SIESTA was used to compute the density and mean nearest-neighbour distance of 14 crystals of four elements with PBE. The table collects the results. No calculation went into the mean atomic mass. The formula determines it.

| crystal | mean atomic mass (u) | density (g/cm³) | mean nearest-neighbour distance (Å) |
|---|---|---|---|
| AlGa2As2N (Imm2) | 55.05 | 4.8 | 2.1707 |
| Na2LiTlF6 (Fm-3m) | 37.13 | 4.3 | 2.2000 |
| ScGa2In3N6 (P3m1) | 51.08 | 5.8 | 2.0718 |
| CaZrAu2Se4 (I-4m2) | 105.14 | 7.1 | 2.7557 |
| Sc2Zn2P2C (P-6m2) | 42.09 | 4.0 | 2.2698 |
| BaSrBiSb5 (P4/mmm) | 130.34 | 6.9 | 3.4870 |
| TiTaSi2Ge2 (F222) | 71.71 | 7.7 | 2.5993 |
| Co2NiPtSi4 (Pm) | 60.50 | 7.8 | 2.3117 |
| Na2HgGeO4 (Pmm2) | 47.90 | 6.3 | 2.1481 |
| La2ZnNiS6 (R-3) | 59.43 | 4.9 | 2.4473 |
| Si4GeSn2C (Pm) | 54.30 | 4.1 | 2.2384 |
| BaCaNb2O6 (Amm2) | 45.92 | 5.6 | 2.1674 |
| In4SbAs2P (Amm2) | 95.23 | 5.1 | 2.6709 |
| Cs2NaYF6 (Fm-3m) | 49.17 | 4.3 | 2.4165 |

At the top for mean nearest-neighbour distance stands BaSrBiSb5, with 3.4870 Å. At the bottom stands ScGa2In3N6, with 2.0718 Å. Crystals with a larger mean nearest-neighbour distance mostly have a higher mean atomic mass as well. The rule is not strict, though. Na2LiTlF6 and ScGa2In3N6 go against the trend. The mean nearest-neighbour distance is 2.2000 Å for Na2LiTlF6 and 2.0718 Å for ScGa2In3N6. But the mean atomic mass is 37.13 u for Na2LiTlF6 and 51.08 u for ScGa2In3N6, so it is lower for Na2LiTlF6.

Calculations like these cannot tell whether every one of these crystals can actually be made. Some exist only on paper.